The table below lists the ionisation energy, band gap and electron affinity of 9 films with (11-20) faces that contain antimony. All values were calculated with AM05 in SIESTA. The calculations used structures that had previously been relaxed with PBE.

| crystal | crystal structure | film | ionisation energy (eV) | band gap (eV) | electron affinity (eV) |
|---|---|---|---|---|---|
| GaInSb2(11-20) | R3m | 9.1 Å | 4.45 | 0.724 | 3.729 |
| Ga2InSbAs2(11-20) | P3m1 | 10.7 Å | 4.68 | 0.755 | 3.924 |
| Al2Ga3Sb5(11-20) | R3m | 8.8 Å | 4.53 | 0.785 | 3.740 |
| Ga3B2SbAs4(11-20) | R3m | 7.7 Å | 4.83 | 0.919 | 3.911 |
| AlGaSbAs(11-20) | R3m | 8.5 Å | 4.77 | 0.961 | 3.806 |
| Ga3SbAs2(11-20) | P3m1 | 8.4 Å | 4.70 | 0.974 | 3.724 |
| Al2InSb3(11-20) | P3m1 | 4.5 Å | 4.88 | 1.431 | 3.446 |
| Ga5SbAs4(11-20) | R3m | 4.1 Å | 5.03 | 1.506 | 3.526 |
| Al4SbAs2P(11-20) | R3m | 4.1 Å | 5.40 | 1.922 | 3.482 |

The band gap and the electron affinity tended to move in opposite directions: where the band gap was larger, the electron affinity was usually smaller. This did not hold for Ga3B2SbAs4(11-20) and GaInSb2(11-20). The band gap of Ga3B2SbAs4(11-20), 0.919 eV, exceeded that of GaInSb2(11-20), 0.724 eV, but the electron affinity of Ga3B2SbAs4(11-20) was larger, at 3.911 eV against 3.729 eV. Of the crystals in the table, Ga2InSbAs2(11-20) had the largest electron affinity, at 3.924 eV, and Al2InSb3(11-20) the smallest, at 3.446 eV.